## Calculated volume per atom and lattice parameter c of crystals of space group Pmmn that contain gold

Using PET-MAD-S 1.6 as implemented in UPET 0.3.1, we computed the volume per atom and lattice parameter c of 6 crystals of space group Pmmn that contain gold. The table below summarizes these values.

```
crystal  volume per atom (Å³)  c (Å)
K3AuGe4                  30.4   6.12
K3AuSi4                  29.1   5.94
Au3Pb                    21.6   6.61
InAu3                    18.7   5.19
AgAu3                    17.8   5.04
Au3Pd                    17.1   4.97
```

The lattice parameter c and the volume per atom largely move together, so a larger lattice parameter c mostly comes with a larger volume per atom. An exception is Au3Pb: its lattice parameter c is larger than that of K3AuGe4 (6.61 Å against 6.12 Å), yet its volume per atom is smaller (21.6 Å³ against 30.4 Å³).